### Table of change in volume per atom and distance to the site's neighbours for point defects in crystals that contain yttrium

This table lists the change in volume per atom and distance to the site's neighbours of 10 point defects in crystals that contain yttrium. All values were calculated with PBEsol in GPAW.

```
crystal    crystal structure                      defect  change in volume (%)  mean distance to neighbours (Å)
YScGaAu                P-43m  Ti-doped, cell of 32 atoms                  -1.7                            2.748
Y2ZnSe4               spinel                    12.5% Zr                  -1.6                            2.706
YPtSb           half-Heusler                      25% Ge                  -1.6                            2.778
YPtBi           half-Heusler  Ni-doped, cell of 24 atoms                  -1.3                            2.816
Y3Al2InN6               P31m                     16.7% O                  -0.1                            2.188
YSi2                  P6/mmm                    12.5% Ge                   1.4                            2.433
YRh2             cubic Laves                      25% La                   1.7                            3.158
Y2ScIn3N6                 C2                     16.7% C                   1.8                            2.379
Y2PF3                   Cmmm  Si-doped, cell of 24 atoms                   2.0                            2.833
Y2Ti2O7                Fd-3m   S-doped, cell of 44 atoms                   5.6                            2.499
```

Of all crystals here, S-doped Y2Ti2O7 has the largest change in volume per atom: 5.6 %. Ti-doped YScGaAu has the smallest change in volume per atom: -1.7 %. The change in volume per atom and the distance to the site's neighbours do not follow each other in any clear way in this set.